Point defects in crystals that contain aluminium and their outward shift of the neighbours and maximum gap near the Fermi level

The table lists 13 point defects in crystals that contain aluminium. For each, it gives the outward shift of the neighbours and maximum gap near the Fermi level. All values were calculated with LDA in VASP 6.6.1.

| crystal | crystal structure | defect | mean outward shift of neighbours (Å) | max. gap near the Fermi level (eV) |
|---|---|---|---|---|
| Al5GaSb4As2 | C2 | Al vacancy (site 5 of 5), cell of 35 atoms | -0.239 | 0.4 |
| ScAlN2 | R-3m | Al-on-Sc antisite, +2% biaxial strain in the (0001) plane, cell of 32 atoms | -0.066 | 0.6 |
| YScAlN3 | P3m1 | Sc vacancy, cell of 23 atoms | 0.122 | 0.6 |
| AlBAs2 | R3m | As vacancy (next to 1 Al and 3 B), cell of 27 atoms | 0.133 | 0.6 |
| Al6As5P | P3m1 | As vacancy (site 1 of 5), cell of 35 atoms | -0.304 | 0.6 |
| AlAs | wurtzite | As-on-Al antisite, cell of 36 atoms | 0.126 | 0.7 |
| Al2In2As3P | R3m | In vacancy (next to 1 As and 3 P), cell of 31 atoms | -0.228 | 0.8 |
| GaAlP2 | P3m1 | Ga vacancy (site 1 of 3), cell of 35 atoms | -0.222 | 0.9 |
| AlGa2InS6 | R3 | In-on-Ga antisite (site 1 of 2), cell of 30 atoms | 0.108 | 1.1 |
| Al2AsP | P3m1 | P-on-As antisite (site 2 of 3), cell of 48 atoms | -0.055 | 1.1 |
| AlGa2AsP2 | P3m1 | P-on-As antisite, cell of 24 atoms | -0.055 | 1.3 |
| AlIn3O6 | R3 | Al-on-In antisite (site 1 of 3), cell of 40 atoms | -0.168 | 1.9 |
| CsAlO2 | Fd-3m | O vacancy, cell of 31 atoms | -0.168 | 3.1 |

The top value of the outward shift of the neighbours belongs to the As vacancy in AlBAs2: 0.133 Å. The bottom value belongs to the As vacancy in Al6As5P: -0.304 Å. In this set, the outward shift of the neighbours does not follow the maximum gap near the Fermi level in any clear way. Group the crystals by whether they contain phosphorus. The 5 that do average -0.173 Å in outward shift of the neighbours. The others average -0.019 Å.